The table lists the maximum gap near the Fermi level and maximum atomic spin moment of 11 point defects in crystals that contain oxygen, calculated with r2SCAN in the unnamed plane-wave code. All calculations use structures relaxed earlier with PBE.

```
crystal    crystal structure                                      defect  max. gap near the Fermi level (eV)  max. spin moment of an atom (μB)
GaIn3O6                   R3                   N-doped, cell of 40 atoms                                1.26                              0.64
ZrHfSi2O8                I-4                   F-doped, cell of 24 atoms                                4.38                              0.33
PbTiO3                  I4/m                  In-doped, cell of 40 atoms                                1.35                              0.11
BaBe3O4                P-62c  Be vacancy (4-fold site), cell of 63 atoms                                4.53                              0.26
HfZn2SnO6                 R3                Hf vacancy, cell of 39 atoms                                2.57                              0.49
NaTi2BiO6               C2/m                   F-doped, cell of 30 atoms                                2.53                              0.12
KLaTi2O6              P4/mmm                La vacancy, cell of 39 atoms                                2.20                              0.22
Mg3ZnO4                 R-3m                   N-doped, cell of 72 atoms                                2.28                              0.63
LaYAl2O6                Imm2                  Hg-doped, cell of 40 atoms                                3.82                              0.22
NaMnO2                  P2/c                  Zn-doped, cell of 32 atoms                                0.49                              3.23
Ti4Bi2O11               C2/m                  Pb-doped, cell of 34 atoms                                2.12                              0.15
```

The maximum gap near the Fermi level ranges from 0.49 eV for Zn-doped NaMnO2 to 4.53 eV for the Be vacancy in BaBe3O4. The maximum atomic spin moment does not follow the maximum gap near the Fermi level in any clear way here.